# Density, effective electron mass and Poisson's ratio across crystals that contain iodine

The numbers below are calculated, not measured: density, effective electron mass and Poisson's ratio for 10 crystals that contain iodine, obtained with PBEsol in CP2K.

| crystal | structure | density (g/cm³) | electron mass (mₑ) | Poisson's ratio |
|---|---|---|---|---|
| K4ICl3 | Pm-3m | 2.3 | 0.41 | 0.268 |
| K4I3Cl | Pm-3m | 2.9 | 0.34 | 0.277 |
| K3IBr2 | P-6m2 | 2.9 | 0.36 | 0.289 |
| CsKIBr | P4mm | 3.3 | 0.36 | 0.293 |
| CsPbI3 | cubic perovskite | 4.8 | 0.15 | 0.310 |
| CsLiI2 | P-3m1 | 4.2 | 0.32 | 0.313 |
| Hg2As3I | C2/c | 7.7 | 0.12 | 0.314 |
| CuI | zinc blende | 5.9 | 0.13 | 0.342 |
| Tl3IBr2 | P-6m2 | 6.7 | 0.22 | 0.369 |
| In3IBr2 | P-6m2 | 4.9 | 0.15 | 0.388 |

On the whole, density and Poisson's ratio rise together here. Where the density is higher, the Poisson's ratio is usually higher as well. Compare Hg2As3I with In3IBr2. Although Hg2As3I has the higher density, 7.7 g/cm³ against 4.9 g/cm³, its Poisson's ratio of 0.314 is lower than that of In3IBr2, 0.388. The highest Poisson's ratio in the table belongs to In3IBr2 (0.388). The lowest belongs to K4ICl3 (0.268). The 4 crystals that contain potassium have a mean Poisson's ratio of 0.282, and the rest have a mean of 0.339.